**Change in volume per atom, distance to the site's neighbours and maximum gap near the Fermi level for a set of point defects in crystals that contain phosphorus**

We calculate the change in volume per atom, distance to the site's neighbours and maximum gap near the Fermi level of 11 point defects in crystals that contain phosphorus. We use r2SCAN and run the calculations in the unnamed plane-wave code. The table below shows the results.

| crystal | crystal structure | defect | change in volume (%) | mean distance to neighbours (Å) | max. gap near the Fermi level (eV) |
|---|---|---|---|---|---|
| AlGaInAsP2 | Cm | Te-doped, cell of 36 atoms | 2.7 | 2.740 | 1.329 |
| Zn2PN3 | Cmc2_1 | 25% Hg | 6.6 | 2.300 | 1.764 |
| AlGaIn2P4 | Cm | Zn-doped, −2% biaxial strain in the (001) plane, cell of 32 atoms | 0.2 | 2.358 | 1.633 |
| Na3InP2O8 | C2/m | Se-doped, cell of 42 atoms | 4.7 | 2.178 | 3.647 |
| AlGa5P6 | P3m1 | Zn-doped, cell of 48 atoms | −0.2 | 2.352 | 1.654 |
| InP | wurtzite | 5.56% Sb | 1.8 | 2.756 | 0.930 |
| CdSiP2 | I-42d | Pb-doped, cell of 40 atoms | 1.6 | 2.799 | 0.698 |
| Ga2BP3 | Cc | S-doped, cell of 36 atoms | −0.1 | 2.039 | 1.316 |
| Al2In2As3P | Fmm2 | 25% Hg | −0.2 | 2.617 | 1.039 |
| BP | wurtzite | 4.17% Sn | 3.9 | 2.356 | 0.990 |
| GaAlP2 | P3m1 | Hg-doped, cell of 36 atoms | 1.0 | 2.517 | 1.667 |

We find no clear link between the maximum gap near the Fermi level and the change in volume per atom in these crystals.